For 7 crystals of space group R32, the birefringence and mean nearest-neighbour distance were calculated with PBE, using VASP, and are collected in the table that follows. The mean atomic mass in the table is not a result of the calculations. It follows directly from the chemical formula.

| crystal | birefringence, extraordinary less ordinary index | mean nearest-neighbour distance (Å) | mean atomic mass (u) |
|---|---|---|---|
| NaBe2BO3F2 | -0.099 | 1.5930 | 15.31 |
| RbBe2BO3F2 | -0.081 | 1.6236 | 22.26 |
| KBe2BO3F2 | -0.091 | 1.6118 | 17.10 |
| CsBe2BO3F2 | -0.067 | 1.6401 | 27.53 |
| Al5BN6 | 0.123 | 1.7373 | 19.15 |
| CaHfAl2O6 | -0.011 | 1.9475 | 36.85 |
| ScAl5N6 | 0.142 | 1.9318 | 21.99 |

The highest birefringence in the table belongs to ScAl5N6 (0.142), the lowest to NaBe2BO3F2 (-0.099). On the whole, crystals with a larger mean nearest-neighbour distance also have a higher birefringence. Consider, as a counterexample, CaHfAl2O6 and Al5BN6. The mean nearest-neighbour distance is 1.9475 Å for CaHfAl2O6 and 1.7373 Å for Al5BN6, whereas the birefringence is -0.011 and 0.123, so the birefringence of CaHfAl2O6 is lower despite its larger mean nearest-neighbour distance. Consider the series NaBe2BO3F2 -0.099, KBe2BO3F2 -0.091, RbBe2BO3F2 -0.081, CsBe2BO3F2 -0.067. Only one element is exchanged, moving down a group, and the birefringence increases with every step.